Densities of states near the Fermi level of crystals that contain molybdenum

The table lists the densities of states near the Fermi level of 8 crystals that contain molybdenum, calculated with rSCAN in GPAW. These calculations were performed on structures that had already been relaxed at the PBE+D3(BJ) level. The column for the mean atomic mass is derived from the chemical formula of each crystal.

```
crystal,structure,DOS within 0.2 eV of the Fermi level (states/eV per atom),mean atomic mass (u)
TaMoS4,P-6m2,0.375,68
ReMoS4,P-6m2,0.557,68
WMoP2Cl2,P-6m2,0.633,69
ReMoSeS3,Pm,0.441,76
YMoSe3,P3m1,0.452,84
WMoP2I2,P-6m2,0.559,99
ReMoSe4,P-6m2,0.548,100
ReMoSe4,Cm,0.399,100
```

The mean atomic mass and the density of states near the Fermi level appear to be unrelated for the crystals listed here. Of all entries, WMoP2Cl2 has the highest density of states near the Fermi level, at 0.633 states/eV per atom, and TaMoS4 the lowest, at 0.375 states/eV per atom. The mean atomic mass of TaMoS4 is 68 u and that of WMoP2Cl2 is 69 u, so the two are close in this respect. Their density of states near the Fermi level, however, is 0.375 states/eV per atom and 0.633 states/eV per atom respectively.